For 13 crystals with the fcc structure, the density and lattice parameter a were calculated with BLYP in the unnamed plane-wave code, and the results are collected in the following table.

```
crystal  density (g/cm³)  a (Å)
Au                  16.9   4.27
Rh                  11.5   3.90
Sn                   6.4   4.98
Al                   2.6   4.11
Pt                  19.5   4.05
Tc                  10.6   3.93
Cu                   8.3   3.70
Yb                   7.6   5.32
Pd                  10.8   4.03
Ni                   8.5   3.58
Ir                  21.0   3.93
Ag                   9.3   4.26
Pb                  10.0   5.17
```

For these crystals, knowledge of the density gives no clear indication of the lattice parameter a. Of all entries, the density of Ir is the highest, with 21.0 g/cm³. The density of Al is the lowest, with 2.6 g/cm³.